Table: defect formation energy and density of states near the Fermi level of point defects in crystals that contain cobalt

Below are 9 point defects in crystals that contain cobalt. Their defect formation energy and density of states near the Fermi level come from calculations with PBEsol, run in GPAW 26.7.0.

| crystal | crystal structure | defect | defect formation energy (eV) | DOS within 0.4 eV of the Fermi level (states/eV per atom) |
|---|---|---|---|---|
| CoCu | WC type | Cu vacancy, cell of 35 atoms | 1.2 | 1.0 |
| FeCo2Ge | Heusler | Co-on-Ge antisite, cell of 32 atoms | 0.6 | 0.8 |
| Fe3Co3O8 | R-3m | Fe-on-Co antisite (6-fold site), cell of 28 atoms | -0.2 | 0.8 |
| Fe3CoB4 | Amm2 | Fe vacancy (site 1 of 2), cell of 23 atoms | 1.8 | 0.7 |
| TiAlCo2 | P4/mmm | Al-on-Ti antisite, cell of 32 atoms | -0.5 | 0.7 |
| Al2CoIr | P4/mmm | Ir-on-Al antisite, cell of 32 atoms | 2.8 | 0.5 |
| Co3NiSi8 | Cmmm | Si vacancy (next to 2 Co and 2 Ni), cell of 23 atoms | 2.7 | 0.4 |
| CoNiSi4 | P4/mmm | Co vacancy, −2% biaxial strain in the (001) plane, cell of 23 atoms | 3.0 | 0.2 |
| CoSi2 | R-3m | Si interstitial, −2.25% biaxial strain in the (111) plane, cell of 25 atoms | 2.7 | 0.2 |

The defect formation energy is highest for the Co vacancy in CoNiSi4 (3.0 eV) and lowest for the Al-on-Ti antisite in TiAlCo2 (-0.5 eV). On the whole, a higher defect formation energy goes with a lower density of states near the Fermi level in this table. A few crystals may not follow this. Not every pair fits. Compare the Cu vacancy in CoCu (defect formation energy 1.2 eV, density of states near the Fermi level 1.0 states/eV per atom) with the Al-on-Ti antisite in TiAlCo2 (defect formation energy -0.5 eV, density of states near the Fermi level 0.7 states/eV per atom). The defect formation energy is higher for the Cu vacancy in CoCu, and yet the density of states near the Fermi level is higher. The 3 crystals that contain silicon have a mean defect formation energy of 2.8 eV. For the rest, the mean is 0.9 eV. These defect energies are for neutral defects. The atoms that are added or removed are exchanged with the pure elements.